Using HSE06@PBE in GPAW, we calculated the band gaps of 15 crystals that contain germanium, and the results are listed below. The geometries come from an earlier relaxation with LDA. For mean atomic mass, the formula is all that is needed, so this column is not a calculated property.

| crystal | structure | mean atomic mass (u) | band gap (eV) |
|---|---|---|---|
| Na4SiGeO6 | Cm | 24.1 | 5.373 |
| Si2GeN4 | Pm | 26.4 | 5.370 |
| Li2Ge2O5 | Ccc2 | 26.6 | 5.423 |
| SiGeO4 | Cmmm | 27.5 | 5.373 |
| Si3Ge | P-4m2 | 39.2 | 0.888 |
| SiGeSnN4 | P2_1/m | 39.4 | 3.288 |
| HfSiGe2O8 | C2/m | 40.0 | 4.513 |
| SiGeSn6O16 | Pmmm | 44.5 | 3.231 |
| RbKGe2O3 | R-3m | 45.4 | 1.964 |
| SiGe | Pmma | 50.4 | 0.909 |
| Hf2SiGe3N8 | C2 | 51.1 | 4.346 |
| Zn4Si3GeAs8 | P-4 | 63.6 | 1.494 |
| SiGe4 | C2/m | 63.7 | 0.938 |
| Ge3TeSeS | P3m1 | 76.1 | 0.367 |
| GeSe2 | Fdd2 | 76.9 | 2.297 |

- Crystals with a higher mean atomic mass tend to have a smaller band gap, though there are exceptions.
- Counterexample: Hf2SiGe3N8, mean atomic mass 51.1 u, band gap 4.346 eV, against Si3Ge, mean atomic mass 39.2 u, band gap 0.888 eV. The mean atomic mass is higher for Hf2SiGe3N8, the band gap larger.
- Another pair that does not follow the trend is GeSe2 and SiGe. The higher mean atomic mass belongs to GeSe2, 76.9 u against 50.4 u, but GeSe2 has the larger band gap, 2.297 eV against 0.909 eV.
- At the top end of the band gap range sits Li2Ge2O5 with 5.423 eV, and at the bottom end sits Ge3TeSeS with 0.367 eV.

These results do not show which of the crystals can be made, and some of them have only ever existed on paper.